Computed values for crystals of space group Cm: formation energy and density of states near the Fermi level

For 8 crystals of space group Cm, the formation energy and density of states near the Fermi level were calculated with PBEsol using GPAW, and the results are collected in the following table. Unlike the other columns, the mean atomic mass is not calculated but is fixed by the chemical formula.

```
crystal    mean atomic mass (u)  formation energy (eV/atom)  DOS within 0.2 eV of the Fermi level (states/eV per atom)
Al3NiAg3                  66.18                      −0.213                                                      0.238
MnCo2NiB2                 42.19                      −0.304                                                      1.003
Al4Rh3                    59.52                      −0.740                                                      0.379
AlSb                      74.37                       0.079                                                      0.476
ZrPt2GeN4                 76.26                       0.316                                                      0.477
AuHgPbSb2                169.66                       0.026                                                      0.389
GeSnPb3                  162.59                       0.229                                                      0.211
Al4Ni3                    40.57                      −0.439                                                      0.339
```

The formation energy ranges from −0.740 eV/atom for Al4Rh3 to 0.316 eV/atom for ZrPt2GeN4. In general, the mean atomic mass is higher where the formation energy is higher, with some exceptions.

The comparison of ZrPt2GeN4 with AuHgPbSb2 runs against this pattern. Although ZrPt2GeN4 has a higher formation energy (0.316 eV/atom versus 0.026 eV/atom), its mean atomic mass of 76.26 u is lower than that of AuHgPbSb2 (169.66 u). If the table is divided into the 4 crystals that contain aluminium and the others, the mean formation energy of the two groups is −0.328 eV/atom and 0.067 eV/atom respectively.